# Density and volume per atom of crystals that contain titanium

Listed here are 7 crystals that contain titanium together with their density and volume per atom. The values come from PET-MAD-S 1.6 calculations run in UPET 0.3.1. The column for mean atomic mass needs no calculation, since the formula determines it.

```
crystal     structure  mean atomic mass (u)  density (g/cm³)  volume per atom (Å³)
Ti5NbO12         C2/m                    29              4.5                  10.6
ZrTi2C3        I4/mmm                    37              5.5                  11.3
TiC            P6_3mc                    30              4.1                  12.1
Sr2CaTi2O7       I4mm                    35              4.6                  12.6
Ti4Si7Ge           C2                    38              4.5                  14.1
Ti2AuPd          Pmm2                   100             10.3                  16.0
TiWO5            I4mm                    45              4.3                  17.2
```

The largest volume per atom in the table belongs to TiWO5, at 17.2 Å³, and the smallest to Ti5NbO12, at 10.6 Å³. As a rule, the mean atomic mass is higher where the volume per atom is larger, though the trend is not strict. One exception is TiC. Its volume per atom of 12.1 Å³ is larger than the 11.3 Å³ of ZrTi2C3, but its mean atomic mass, 30 u, is lower than that of ZrTi2C3, 37 u.